For 8 crystals of space group P2/m that contain selenium, the table gives the lattice parameter a, lattice parameter b and shear modulus, as calculated with PBE+D3(BJ) in the unnamed code. The calculations say nothing about whether every one of these crystals can be made. Some have only been described on paper.

| crystal | a (Å) | b (Å) | shear modulus (GPa) |
|---|---|---|---|
| HfSnSe4 | 6.02 | 3.754 | 17.85 |
| HfSnSe2S2 | 5.93 | 3.694 | 19.16 |
| HfPtSe2S2 | 5.89 | 3.667 | 21.77 |
| ZrPtSe2S2 | 5.89 | 3.685 | 22.36 |
| ZrPtSe4 | 5.89 | 3.755 | 22.49 |
| GeSeS | 5.88 | 3.507 | 23.14 |
| Bi4Se3S3 | 7.05 | 4.076 | 23.25 |
| TiPtSe2S2 | 5.68 | 3.546 | 23.79 |

Lattice parameter a: maximum 7.05 Å (Bi4Se3S3), minimum 5.68 Å (TiPtSe2S2). Lattice parameter b and lattice parameter a mostly rise together: a larger lattice parameter b usually means a larger lattice parameter a. An exception: the lattice parameter b of ZrPtSe4 is larger than that of HfSnSe2S2 (3.755 Å against 3.694 Å), but its lattice parameter a is smaller (5.89 Å against 5.93 Å). Mean lattice parameter a: 5.84 Å for the 4 crystals that contain platinum, 6.22 Å for the rest.